Calculated values, LAK in VASP 6.6.1: band gaps for 10 crystals that contain boron, one row per crystal. I used structures relaxed beforehand with r2SCAN. I took the mean atomic mass from the formula, not from the calculations.

| crystal | band gap (eV) | mean atomic mass (u) |
|---|---|---|
| B4PN3 (Cm) | 1.5 | 15 |
| ScB4N5 (R3m) | 1.7 | 16 |
| Al3B4N7 (R3m) | 4.1 | 16 |
| AlB3PN3 (Cm) | 1.0 | 17 |
| AlGaB2N4 (R3m) | 3.7 | 22 |
| Cr2AlB (P6_3/mmc) | 0.0 | 35 |
| Mn2B (I4/mcm) | 0.0 | 40 |
| CoNiB (Fmmm) | 0.0 | 43 |
| InBSbAs (Pmm2) | 0.0 | 81 |
| Al2GaInB2Sb6 (C2) | 0.2 | 83 |

The 5 crystals that contain nitrogen have a mean band gap of 2.4 eV, the others one of 0.0 eV. Crystals with a higher mean atomic mass mostly have a smaller band gap, though not in every case. Al2GaInB2Sb6 and Cr2AlB do not fit the trend: mean atomic mass 83 u against 35 u, yet band gap 0.2 eV against 0.0 eV, so the band gap of Al2GaInB2Sb6 is larger.